Calculated shear modulus, longitudinal speed of sound, density and transverse speed of sound for 6 crystals that contain zirconium follow. Method: PBEsol, program: VASP 6.6.1.

```
crystal,structure,shear modulus (GPa),longitudinal speed of sound (km/s),density (g/cm³),transverse speed of sound (km/s)
ZrTiPd2Sn2,P-4m2,57,5.066,8.1,2.7
ZrNiGe2,P4/nmm,78,5.549,7.8,3.2
ZrSeO,P4/nmm,86,6.246,7.0,3.5
Zr2PN,P4/mmm,105,7.166,6.3,4.1
ScZrCo4Si4,Cmmm,107,7.338,6.1,4.2
ZrSi2GeO8,C2/m,137,9.239,5.1,5.2
```

Density ranges from 5.1 g/cm³ for ZrSi2GeO8 to 8.1 g/cm³ for ZrTiPd2Sn2. Switching the sort key from longitudinal speed of sound to density reverses the whole sequence.